Change in volume per atom and distance to the site's neighbours calculated for point defects in crystals that contain gallium

For each of 7 point defects in crystals that contain gallium, the following table gives the change in volume per atom and distance to the site's neighbours as calculated with r2SCAN in VASP.

\begin{tabular}{lrrrr}
\hline
crystal & crystal structure & defect & change in volume (\%) & mean distance to neighbours (Å) \\
\hline
GaHgSbTe & R3m & 25\% Se & -2.1 & 2.6963 \\
GaInSb2 & P3m1 & Zn-doped, cell of 36 atoms & -1.9 & 2.6242 \\
LiYGa4 & P-6m2 & 25\% Hf & -1.8 & 3.0929 \\
Al5GaAs3P3 & P3m1 & S-doped, cell of 36 atoms & -0.2 & 2.4489 \\
AlGa3In2Sb6 & Cm & Se-doped, cell of 24 atoms & -0.1 & 2.6963 \\
Nb6AlGa & Pm-3 & Zn-doped, cell of 32 atoms & -0.1 & 2.8979 \\
GaIn3As4 & R3m & Al-doped, cell of 32 atoms & 0.1 & 2.5266 \\
\hline
\end{tabular}

Among these crystals, Al-doped GaIn3As4 has the largest change in volume per atom, 0.1 %, and GaHgSbTe with 25% Se the smallest change in volume per atom, -2.1 %. Within this set, the distance to the site's neighbours does not follow the change in volume per atom in any obvious way. The 3 crystals that contain aluminium have a mean change in volume per atom of -0.1 %, compared with -1.4 % for the rest.